## The elastic constant C33, band gap, shear modulus and elastic constant C11 of crystals of two elements

Below you will find 7 crystals of two elements, each with its elastic constant C33, band gap, shear modulus and elastic constant C11. These numbers were calculated, not measured: the method is r2SCAN+SOC, and the program is the unnamed code.

```
crystal          C33 (GPa)  band gap (eV)  shear modulus (GPa)  C11 (GPa)
SiO2 (P4_12_12)       46.8           6.34                 42.5       57.2
GeO2 (P4_12_12)       43.1           4.20                 25.8       49.1
CdS (wurtzite)        92.9           1.62                 17.0       84.4
CdSe (wurtzite)       81.6           0.99                 14.9       72.4
CdTe (wurtzite)       69.0           0.95                 13.6       58.9
NaBi (P4/mmm)         51.1           0.00                 12.2       51.3
Al2Mo (P6/mmm)       392.4           0.00                 77.4      265.0
```

The elastic constant C33 runs from 43.1 GPa for GeO2 up to 392.4 GPa for Al2Mo. As a general tendency, the elastic constant C11 is higher where the elastic constant C33 is higher. Here is one case that does not fit: the elastic constant C33 is 51.1 GPa for NaBi and 46.8 GPa for SiO2, while the elastic constant C11 is 51.3 GPa for NaBi and 57.2 GPa for SiO2, so NaBi has the lower elastic constant C11 of the two. In the series CdS 92.9 GPa, CdSe 81.6 GPa, CdTe 69.0 GPa, one element moves down its group step by step, and the elastic constant C33 decreases with each step.